The table below lists the density, volume per atom and density of states near the Fermi level of 9 crystals that contain silicon, all of which were calculated with r2SCAN in the unnamed code.

| crystal | structure | density (g/cm³) | volume per atom (Å³) | DOS within 0.2 eV of the Fermi level (states/eV per atom) |
|---|---|---|---|---|
| NiPt5SiGe3 | Amm2 | 13.8 | 15.4 | 0.392 |
| W2SiC | P-6m2 | 13.5 | 12.5 | 0.290 |
| Ni2PdIrSi2Ge2 | Pm | 9.2 | 14.0 | 0.290 |
| TiNb2Si2 | P4/mbm | 6.2 | 15.5 | 0.247 |
| ScPdSi | P-62m | 6.1 | 16.3 | 0.528 |
| SiSn | CsCl type | 5.8 | 21.0 | 0.497 |
| ZrSi | Pnma | 5.6 | 17.7 | 0.249 |
| NiSi | rock salt | 5.5 | 13.0 | 0.558 |
| Si3GeC4 | Cm | 3.9 | 10.9 | 0.148 |

At the upper end of the density values stands NiPt5SiGe3 with 13.8 g/cm³, and at the lower end stands Si3GeC4 with 3.9 g/cm³. In the present set, the density varies without any clear dependence on the density of states near the Fermi level.